Heat capacity at 300 K and mean nearest-neighbour distance of crystals that contain sodium, calculated

The table gives heat capacity at 300 K and mean nearest-neighbour distance of 13 crystals that contain sodium. These are calculated values, obtained with PBEsol in VASP 6.6.1. Mean atomic mass comes from the chemical formula, not from the calculations.

\begin{tabular}{lrrrr}
\hline
crystal & structure & mean atomic mass (u) & isobaric heat capacity at 300 K (J/(K·mol of atoms)) & mean nearest-neighbour distance (Å) \\
\hline
Cs2NaInF6 & Fm-3m & 52 & 23.82 & 2.33 \\
KNaSe & half-Heusler & 47 & 25.22 & 3.14 \\
NaPb3 & Cu3Au type & 161 & 25.94 & 3.43 \\
Na4MgZn3As4 & I-42m & 51 & 24.47 & 2.73 \\
NaLi3S2 & Pn-3m & 18 & 22.73 & 2.57 \\
NaMg5 & P-62m & 24 & 24.79 & 3.20 \\
BaNaP & P-62m & 64 & 24.46 & 3.10 \\
NaNbO2 & P6\_3/mmc & 37 & 19.45 & 2.18 \\
Na7LiSe4 & P-43m & 40 & 24.62 & 2.87 \\
KNaTe & P4/nmm & 63 & 25.36 & 3.24 \\
Na2HF & P4/mmm & 16 & 20.46 & 2.34 \\
NaNbS2 & P6\_3/mmc & 45 & 22.21 & 2.56 \\
NaLi5 & P-62m & 10 & 24.15 & 3.13 \\
\hline
\end{tabular}

- In most cases, a larger mean nearest-neighbour distance goes with a higher heat capacity at 300 K.
- NaNbS2 and Cs2NaInF6 go against this. NaNbS2 has the larger mean nearest-neighbour distance (2.56 Å against 2.33 Å), yet its heat capacity at 300 K is lower: 22.21 J/(K·mol of atoms) against 23.82 J/(K·mol of atoms).
- The heat capacity at 300 K of NaPb3 is the highest in the set (25.94 J/(K·mol of atoms)). The heat capacity at 300 K of NaNbO2 is the lowest (19.45 J/(K·mol of atoms)).